Calculated density of states near the Fermi level and distance to the site's neighbours of point defects in crystals that contain strontium

Given: the density of states near the Fermi level and distance to the site's neighbours of 11 point defects in crystals that contain strontium, as calculated with PBE in GPAW.

```json
[
  {"crystal": "SrGa2H2", "crystal structure": "P-3m1", "defect": "Ta-doped, cell of 40 atoms", "DOS within 0.4 eV of the Fermi level (states/eV per atom)": 0.2, "mean distance to neighbours (Å)": 2.07},
  {"crystal": "SrAl4", "crystal structure": "I4/mmm", "defect": "Y-doped, cell of 25 atoms", "DOS within 0.4 eV of the Fermi level (states/eV per atom)": 0.3, "mean distance to neighbours (Å)": 3.46},
  {"crystal": "SrCaAl4Si4", "crystal structure": "P2/m", "defect": "25% In", "DOS within 0.4 eV of the Fermi level (states/eV per atom)": 0.1, "mean distance to neighbours (Å)": 2.67},
  {"crystal": "SrHg2Si2", "crystal structure": "Imm2", "defect": "25% Al, −1.2% biaxial strain in the (001) plane", "DOS within 0.4 eV of the Fermi level (states/eV per atom)": 0.3, "mean distance to neighbours (Å)": 2.63},
  {"crystal": "SrCuP", "crystal structure": "P6_3/mmc", "defect": "Si-doped, cell of 24 atoms", "DOS within 0.4 eV of the Fermi level (states/eV per atom)": 0.2, "mean distance to neighbours (Å)": 2.39},
  {"crystal": "Sr2VReO6", "crystal structure": "Fm-3m", "defect": "16.7% N", "DOS within 0.4 eV of the Fermi level (states/eV per atom)": 0.4, "mean distance to neighbours (Å)": 1.87},
  {"crystal": "SrAg5", "crystal structure": "P6/mmm", "defect": "25% K", "DOS within 0.4 eV of the Fermi level (states/eV per atom)": 0.3, "mean distance to neighbours (Å)": 3.60},
  {"crystal": "SrFeNO2", "crystal structure": "P4/mmm", "defect": "25% C", "DOS within 0.4 eV of the Fermi level (states/eV per atom)": 0.5, "mean distance to neighbours (Å)": 1.80},
  {"crystal": "SrPtSi", "crystal structure": "P2_13", "defect": "25% Ca", "DOS within 0.4 eV of the Fermi level (states/eV per atom)": 0.3, "mean distance to neighbours (Å)": 3.65},
  {"crystal": "SrCuO2", "crystal structure": "Cmcm", "defect": "25% P", "DOS within 0.4 eV of the Fermi level (states/eV per atom)": 0.3, "mean distance to neighbours (Å)": 2.22},
  {"crystal": "BaSrZn2Ge2", "crystal structure": "P-6m2", "defect": "La-doped, cell of 24 atoms", "DOS within 0.4 eV of the Fermi level (states/eV per atom)": 0.4, "mean distance to neighbours (Å)": 3.46}
]
```

Sorting by density of states near the Fermi level does not sort the crystals by distance to the site's neighbours in any clear way.